Density and mean nearest-neighbour distance for a set of crystals of space group Cmmm that contain palladium

Listed here are 6 crystals of space group Cmmm that contain palladium with their density and mean nearest-neighbour distance, calculated with PBE in GPAW 26.7.0. With PBE, calculated volumes are usually slightly too large, which makes the densities slightly too low.

```
crystal   density (g/cm³)  mean nearest-neighbour distance (Å)
Co2PdPt              13.0                               2.6619
Fe4Co3Pd              8.6                               2.4815
Ni3Pd                 9.7                               2.5727
Fe7Pd                 8.4                               2.4600
CoNiPd2              10.3                               2.6434
CoPdF4                5.0                               2.0498
```

Ranking the crystals by mean nearest-neighbour distance gives the same order as ranking them by density. The mean nearest-neighbour distance ranges from 2.0498 Å for CoPdF4 to 2.6619 Å for Co2PdPt.